Computed mean nearest-neighbour distance and formation energy for a set of crystals that contain arsenic

The table below lists the mean nearest-neighbour distance and formation energy of 7 crystals that contain arsenic, calculated with PW91 in Quantum ESPRESSO 7.5.

```
crystal      structure  mean nearest-neighbour distance (Å)  formation energy (eV/atom)
In2AsN           P-4m2                               2.3540                        0.11
Sb2AsN           P-4m2                               2.4352                        0.57
TaAs             P-62m                               2.5367                        0.05
GaInAs2           P3m1                               2.5413                       -0.26
BaAs2           P6/mmm                               2.9726                       -0.78
K4Na4AsPCl2         Pm                               3.0264                       -0.84
CsSr2AsCl2       P-6m2                               3.2272                       -1.74
```

The mean nearest-neighbour distance and the formation energy broadly move in opposite directions: crystals with a larger mean nearest-neighbour distance mostly show a lower formation energy. For Sb2AsN and In2AsN the pattern is reversed: Sb2AsN has the larger mean nearest-neighbour distance (2.4352 Å vs 2.3540 Å) but the higher formation energy (0.57 eV/atom vs 0.11 eV/atom). The largest mean nearest-neighbour distance in the table belongs to CsSr2AsCl2, at 3.2272 Å, and the smallest to In2AsN, at 2.3540 Å.